The table lists the longitudinal speed of sound and minimum direct gap of 14 crystals that contain selenium, calculated with r2SCAN in the unnamed plane-wave code.

```
crystal	structure	longitudinal speed of sound (km/s)	minimum direct gap (eV)
RbSeCF3	P2_1/c	2.32	4.329
CdHgSeS	Pmm2	3.41	0.328
Cu2Se	Pn-3m	3.46	1.915
MgCdHgSe3	P3m1	3.54	0.657
Cd5HgSe3S3	P3m1	3.70	0.604
ZrHfSe4	I-4m2	3.81	0.700
Cu2HgSiSe4	I-42m	4.04	0.225
Sn2SeS3	R-3m	4.16	1.077
Mg3ZnSe4	P-43m	4.62	2.805
Ca3SiSe	Imma	4.69	0.713
BeSeO4	I-4	4.70	5.516
Ga3CuAs2Se2	P-4m2	4.76	0.297
Zn5Se2S3	I-4m2	5.03	2.235
Al4GeSb2Se	I-42m	5.11	1.105
```

No consistent pattern links the longitudinal speed of sound to the minimum direct gap in these data. Although their longitudinal speed of sound is almost identical, at 4.69 km/s for Ca3SiSe and 4.70 km/s for BeSeO4, the two differ clearly in minimum direct gap, with 0.713 eV and 5.516 eV.